Computed volume per atom, shear modulus and bulk modulus of crystals that contain nickel

The table below lists the volume per atom, shear modulus and bulk modulus of 9 crystals that contain nickel, all calculated with PBEsol in VASP 6.6.1.

```json
[
  {"crystal": "Ni3O4 (Fd-3m)", "volume per atom (Å³)": 9.18, "shear modulus (GPa)": 58.5, "bulk modulus (GPa)": 225.7},
  {"crystal": "AlNiCu2 (P2/m)", "volume per atom (Å³)": 11.68, "shear modulus (GPa)": 48.9, "bulk modulus (GPa)": 164.1},
  {"crystal": "NiW3 (Fm-3m)", "volume per atom (Å³)": 14.57, "shear modulus (GPa)": 41.0, "bulk modulus (GPa)": 289.2},
  {"crystal": "LuAlNiRe (F-43m)", "volume per atom (Å³)": 15.41, "shear modulus (GPa)": 46.9, "bulk modulus (GPa)": 153.4},
  {"crystal": "ZrNi (Cmcm)", "volume per atom (Å³)": 16.16, "shear modulus (GPa)": 35.4, "bulk modulus (GPa)": 150.4},
  {"crystal": "Ta4NiPt (I422)", "volume per atom (Å³)": 16.28, "shear modulus (GPa)": 99.1, "bulk modulus (GPa)": 244.5},
  {"crystal": "Mg4Ni3AgSb4 (P-43m)", "volume per atom (Å³)": 19.13, "shear modulus (GPa)": 44.2, "bulk modulus (GPa)": 85.5},
  {"crystal": "Sc4NiPd3Sb4 (P-43m)", "volume per atom (Å³)": 20.19, "shear modulus (GPa)": 55.7, "bulk modulus (GPa)": 112.0},
  {"crystal": "Y3ScNi4Bi4 (P-43m)", "volume per atom (Å³)": 21.23, "shear modulus (GPa)": 56.0, "bulk modulus (GPa)": 92.0}
]
```

There is a general tendency for the bulk modulus to decrease as the volume per atom increases, with some departures from it. One departure concerns NiW3 and Ni3O4. The volume per atom is 14.57 Å³ for NiW3 and 9.18 Å³ for Ni3O4, while the bulk modulus is 289.2 GPa and 225.7 GPa respectively, so the bulk modulus of NiW3 is higher despite the larger volume per atom. Another exception concerns Ta4NiPt and AlNiCu2. Although the volume per atom of Ta4NiPt (16.28 Å³) is larger than that of AlNiCu2 (11.68 Å³), the bulk modulus of Ta4NiPt (244.5 GPa) is higher than that of AlNiCu2 (164.1 GPa).